Table of maximum shift of a host atom and defect formation energy for point defects in crystals that contain magnesium

For 12 point defects in crystals that contain magnesium I computed the maximum shift of a host atom and defect formation energy with PBE. The calculations were carried out in the unnamed plane-wave code, and the table summarizes the results.

```
crystal     crystal structure                                                                              defect  max. shift of a host atom (Å)  defect formation energy (eV)
MgAlAu2              P6_3/mmc                                                 Au-on-Al antisite, cell of 32 atoms                          0.131                          0.81
Mg2Cd4TeS5               P3m1                                                    S interstitial, cell of 49 atoms                          0.712                          1.33
La2MgIn9                P-3m1                                                   La interstitial, cell of 37 atoms                          3.748                         −1.36
MgCdPI                   P3m1           P-on-I antisite, −1% biaxial strain in the (0001) plane, cell of 36 atoms                          1.204                          1.30
Li2MgMn3O8               R-3m                                                 Mg-on-Mn antisite, cell of 56 atoms                          0.163                          1.04
MgZn2S3                   R3m                                          Zn vacancy (site 2 of 4), cell of 35 atoms                          0.140                          4.33
CaMgHf2P4              P4/mmm                                                 Ca-on-Mg antisite, cell of 64 atoms                          0.087                         −1.11
MgS                 rock salt                                                   Mg interstitial, cell of 55 atoms                          0.442                          4.91
Mg4TeSe3                  R3m  Se vacancy (site 1 of 3), −3% biaxial strain in the (0001) plane, cell of 31 atoms                          0.419                          3.97
Mg2TiO4                spinel                                                 Mg-on-Ti antisite, cell of 28 atoms                          0.147                          6.97
La6MgIn                    Cm                                                   La interstitial, cell of 25 atoms                          2.609                          1.33
Mg3ZnIn2                P-62m                                                        In vacancy, cell of 35 atoms                          0.139                          0.52
```

I find the largest maximum shift of a host atom for the La interstitial in La2MgIn9 (3.748 Å) and the smallest maximum shift of a host atom for the Ca-on-Mg antisite in CaMgHf2P4 (0.087 Å). In this table I find no clear relation between the defect formation energy and the maximum shift of a host atom. The 3 crystals that contain indium have a mean maximum shift of a host atom of 2.165 Å, compared with 0.383 Å for the remaining ones. I considered neutral defects only, with energies given relative to the pure elements as the reservoirs for added or removed atoms.